Calculated surface energy, density of states near the Fermi level and work function of films with (100) faces

For 11 films with (100) faces, the surface energy, density of states near the Fermi level and work function were calculated with r2SCAN using VASP, and the results are collected in the table below.

```
crystal        crystal structure    film  surface energy (J/m²)  DOS within 0.2 eV of the Fermi level (states/eV per atom)  work function (eV)
La2Sb(100)                I4/mmm   4.6 Å                   0.85                                                      1.765                 2.7
LaMg2Zn2(100)             I4/mmm   4.3 Å                   0.99                                                      0.992                 3.4
W5Mo(100)                   C2/m   9.5 Å                   4.35                                                      0.853                 4.1
CaAg(100)                   Cmcm   8.2 Å                   0.73                                                      0.622                 2.9
CoIrSiGe(100)               P2_1  13.8 Å                   1.66                                                      0.603                 4.6
YPd2Ge2(100)              I4/mmm   8.4 Å                   1.40                                                      0.549                 4.3
ZrCoBC(100)               P4/nmm   8.4 Å                   3.01                                                      0.457                 4.3
Cu3Sn(100)                  Pmmn   6.4 Å                   1.01                                                      0.374                 4.7
VWN2(100)                   Imm2   8.4 Å                   2.76                                                      0.370                 4.6
Cu3Ge(100)                  Pmmn   8.3 Å                   1.04                                                      0.258                 4.8
YCuAs2(100)               P4/nmm   3.9 Å                   1.02                                                      0.242                 4.3
```

The density of states near the Fermi level ranges from 0.242 states/eV per atom for YCuAs2(100) to 1.765 states/eV per atom for La2Sb(100). As a general tendency, rather than a rule, the crystals with a higher density of states near the Fermi level are those with a smaller work function. Compared with YCuAs2(100), Cu3Sn(100) has the higher density of states near the Fermi level (0.374 states/eV per atom against 0.242 states/eV per atom) and nevertheless the larger work function (4.7 eV against 4.3 eV), contrary to the tendency. A further exception is found for CoIrSiGe(100) and ZrCoBC(100). Although CoIrSiGe(100) has the higher density of states near the Fermi level (0.603 states/eV per atom against 0.457 states/eV per atom), its work function of 4.6 eV is larger than that of ZrCoBC(100), which is 4.3 eV. A mean density of states near the Fermi level of 0.291 states/eV per atom is found for the 3 crystals that contain copper, compared with 0.776 states/eV per atom for the rest of the table.